**Table of longitudinal speed of sound, mean nearest-neighbour distance, elastic constant C44 and transverse speed of sound for crystals of the Cu3Au type**

Here is what I got for 14 crystals of the Cu3Au type. The table lists their longitudinal speed of sound, mean nearest-neighbour distance, elastic constant C44 and transverse speed of sound, all calculated with PET-OMat-S in UPET 0.3.1.

| crystal | longitudinal speed of sound (km/s) | mean nearest-neighbour distance (Å) | C44 (GPa) | transverse speed of sound (km/s) |
|---|---|---|---|---|
| YAu3 | 3.0 | 3.08 | 7.89 | 0.90 |
| PrTl3 | 2.4 | 3.44 | 21.91 | 1.13 |
| NiAu3 | 3.3 | 2.84 | 37.51 | 1.23 |
| ScIn3 | 3.4 | 3.22 | 20.32 | 1.61 |
| Mg3Hg | 3.4 | 3.12 | 23.56 | 1.62 |
| TaPd3 | 4.3 | 2.81 | 53.17 | 1.72 |
| Ti3Au | 4.5 | 2.88 | 38.09 | 1.87 |
| LaSn3 | 3.6 | 3.41 | 33.77 | 2.03 |
| NiMo3 | 5.3 | 2.73 | 121.98 | 2.16 |
| Cd3Mo | 4.5 | 3.00 | 79.85 | 2.42 |
| Co3W | 5.7 | 2.54 | 163.37 | 3.15 |
| Mg3Al | 5.6 | 3.10 | 23.26 | 3.18 |
| NbRu3 | 6.0 | 2.76 | 154.69 | 3.22 |
| MnCo3 | 5.7 | 2.44 | 206.13 | 3.94 |

- The mean nearest-neighbour distance ranges from 2.44 Å for MnCo3 up to 3.44 Å for PrTl3.
- The elastic constant C44 and the mean nearest-neighbour distance run against each other fairly well: a higher elastic constant C44 mostly means a smaller mean nearest-neighbour distance, with some exceptions.
- I'd point to LaSn3 and YAu3 as one exception. The elastic constant C44 is 33.77 GPa for LaSn3 and 7.89 GPa for YAu3, while the mean nearest-neighbour distance is 3.41 Å for LaSn3 and 3.08 Å for YAu3, so the mean nearest-neighbour distance of LaSn3 is larger despite its higher elastic constant C44.